The following table presents the mean nearest-neighbour distance, degree of spin polarisation near the Fermi level and maximum atomic spin moment of 12 crystals that contain manganese, as calculated with LDA using SIESTA.

| crystal | mean nearest-neighbour distance (Å) | degree of spin polarisation (%) | max. spin moment of an atom (μB) |
|---|---|---|---|
| Mn2AlCu (Pmmm) | 2.504 | 15.38 | 2.20 |
| MnGaSe2Br (P2/m) | 2.522 | 17.57 | 4.20 |
| Mn2TlS2 (I4/mmm) | 2.395 | 23.56 | 0.48 |
| Mn3GaC (Pm-3m) | 2.023 | 23.56 | 1.20 |
| MnPdTe2Se2 (P2/m) | 2.512 | 30.67 | 2.50 |
| Mn6InSnC2 (P4/mmm) | 2.070 | 39.73 | 1.18 |
| MnCoB2 (I-4m2) | 1.936 | 41.71 | 1.29 |
| MnPd (CsCl type) | 2.606 | 48.06 | 3.78 |
| Mn4Te3Se (Pm-3m) | 2.728 | 49.96 | 4.19 |
| Mn2AuPd (Heusler) | 2.667 | 53.79 | 3.76 |
| RbMnTe2 (I-4m2) | 2.838 | 95.14 | 3.93 |
| Mn2CoSb (F-43m) | 2.539 | 95.91 | 2.77 |

The table shows a tendency for the mean nearest-neighbour distance to increase along with the maximum atomic spin moment, such that crystals with a larger maximum atomic spin moment mostly have a larger mean nearest-neighbour distance. A counterexample is provided by MnGaSe2Br and Mn2AuPd. With a maximum atomic spin moment of 4.20 μB, MnGaSe2Br exceeds the 3.76 μB of Mn2AuPd in this respect, yet its mean nearest-neighbour distance is smaller: 2.522 Å, as opposed to 2.667 Å for Mn2AuPd. Among the crystals in the table, RbMnTe2 has the largest mean nearest-neighbour distance, at 2.838 Å, and MnCoB2 has the smallest mean nearest-neighbour distance, at 1.936 Å.